Here we consider 11 crystals that contain nitrogen and report their density of states near the Fermi level, volume per atom and density, which were calculated at the PBE+D3(BJ) level with CP2K.

<table>
<tr><th>crystal</th><th>DOS within 0.2 eV of the Fermi level (states/eV per atom)</th><th>volume per atom (Å³)</th><th>density (g/cm³)</th></tr>
<tr><td>AlP3N4 (Pmm2)</td><td>0.258</td><td>10.78</td><td>3.4</td></tr>
<tr><td>ZnSiN2 (P-6m2)</td><td>0.275</td><td>11.61</td><td>4.3</td></tr>
<tr><td>CuAgN (P6_3/mmc)</td><td>0.633</td><td>12.80</td><td>8.0</td></tr>
<tr><td>ZnAgN (P6_3/mmc)</td><td>0.114</td><td>13.46</td><td>7.7</td></tr>
<tr><td>Al2PN (P3m1)</td><td>0.261</td><td>14.87</td><td>2.8</td></tr>
<tr><td>Ga2AsN (R3m)</td><td>0.129</td><td>17.03</td><td>5.6</td></tr>
<tr><td>AgS2N (Imm2)</td><td>0.431</td><td>17.53</td><td>4.4</td></tr>
<tr><td>Ga2SbAsN2 (I-4m2)</td><td>0.293</td><td>17.66</td><td>5.7</td></tr>
<tr><td>ZnSe3N (C2/m)</td><td>0.241</td><td>19.71</td><td>5.3</td></tr>
<tr><td>Sn2BrNF4 (Pmmm)</td><td>0.737</td><td>22.17</td><td>3.8</td></tr>
<tr><td>Sn2INF4 (Pmmm)</td><td>0.766</td><td>23.83</td><td>4.0</td></tr>
</table>

Knowing the density of states near the Fermi level of a crystal in this set says little about its density. In terms of density, the table spans from Al2PN, at 2.8 g/cm³, up to CuAgN, at 8.0 g/cm³. If we separate the 3 crystals that contain silver from the rest, their mean density is 6.7 g/cm³, against 4.4 g/cm³ for the others.